### Results for crystals of space group P2/m that contain sulfur: lattice parameter b and lattice parameter c

I computed the lattice parameter b and lattice parameter c of 7 crystals of space group P2/m that contain sulfur at the r2SCAN+D3(BJ)-ATM level with the unnamed plane-wave code, and the table below summarizes the values.

```
crystal     b (Å)  c (Å)
ZrPtS4     3.6189   5.94
ZrPtSe2S2  3.6936   6.05
HfPtSe2S2  3.6686   6.08
ZrHfS4     3.6551   6.33
NbSnS4     3.5375   6.44
TaSnS4     3.5292   6.47
SnSeS      3.7484   6.48
```

In this set, the lattice parameter c is largest for SnSeS and smallest for ZrPtS4. The lattice parameter c and the lattice parameter b do not appear to be related in any clear way here. Averaged over the 3 crystals that contain platinum, the lattice parameter c is 6.02 Å. For the remaining crystals, the mean is 6.43 Å.